The calculations used PBE as implemented in VASP 6.6.1. They were carried out for 13 crystals that contain indium. The table gives the resulting formation energy and density. The column of mean atomic mass was not calculated. It is derived from each formula.

```
crystal         structure  formation energy (eV/atom)  density (g/cm³)  mean atomic mass (u)
Al2In2S3O3             R3                       -1.25             4.72                 42.78
AlInO3                 Cc                       -2.20             4.07                 37.96
Al3Ga3In2As6N2         C2                       -0.30             4.85                 62.33
AlIn4Sb4As           Imm2                       -0.14             5.16                104.82
AlIn3Ag4            P-6m2                        0.03             8.17                100.37
HfZnIn2O6           P-6m2                       -1.91             7.14                 56.95
InAg9Sn2            P-6m2                        0.06             9.18                110.26
Ga2In2SbAs3            Pm                       -0.20             5.27                 89.45
In4AsP3              Amm2                       -0.22             4.79                 78.39
In2B                 Pnnm                        0.60             6.77                 80.15
SrInP               P-6m2                       -0.49             4.68                 77.80
In3NiSn                Cm                        0.05             7.33                104.37
Cs2InAgBr6          Fm-3m                       -1.25             4.56                 96.79
```

The table shows a tendency. A higher mean atomic mass usually comes with a higher formation energy. AlIn4Sb4As does not fit this pattern when set beside In2B. Its mean atomic mass is higher, 104.82 u against 80.15 u. Its formation energy is lower, -0.14 eV/atom against 0.60 eV/atom. A further counterexample is Cs2InAgBr6 compared with In4AsP3. The mean atomic mass of Cs2InAgBr6 is 96.79 u. The mean atomic mass of In4AsP3 is 78.39 u. Even so, the formation energy of Cs2InAgBr6 is lower: -1.25 eV/atom for Cs2InAgBr6 against -0.22 eV/atom for In4AsP3. The formation energy ranges from -2.20 eV/atom for AlInO3 to 0.60 eV/atom for In2B.

The results do not establish that all of these crystals can be made. Several may exist only on paper.